For 10 arsenic-doped crystals that contain antimony, the table shows substitution energy and gap between filled and empty levels. These are results of r2SCAN calculations run in VASP 6.6.1.

```
crystal,crystal structure,defect,substitution energy (eV),gap between filled and empty levels (eV)
Mg2InSbN4,Pmn2_1,"As-doped, cell of 32 atoms",-0.5,1.698
Ag3SbS3,R3c,"As-doped, cell of 42 atoms",0.3,1.171
Al3Ga4Sb7,Cm,"As-doped, cell of 42 atoms",-0.6,0.988
InCdSbTe,R3m,"As-doped, cell of 28 atoms",-0.2,0.410
AlGa3Sb4,P3m1,"As-doped, cell of 32 atoms",-0.2,0.189
GaIn2Sb3,Imm2,"As-doped, cell of 30 atoms",-0.1,0.018
Bi5Sb3,R3m,"As-doped, cell of 32 atoms",0.1,0.000
Ga4SnSb2Te,I-42m,"As-doped, cell of 32 atoms",0.3,0.000
Sb4Te4SeS,P1,"As-doped, cell of 30 atoms",0.6,0.000
CuSbS2,Pnma,"As-doped, cell of 32 atoms",2.8,0.000
```

- As a rule, though with exceptions, a crystal with a larger gap between filled and empty levels here has a lower substitution energy.
- Not every pair follows the tendency. As-doped Ag3SbS3 has a larger gap between filled and empty levels than As-doped AlGa3Sb4 (1.171 eV and 0.189 eV), but its substitution energy is higher (0.3 eV and -0.2 eV).
- Mean substitution energy: 1.2 eV for the 3 crystals that contain sulfur, -0.2 eV for the rest.

Defect energies here are for neutral defects, with atoms exchanged with the pure elements.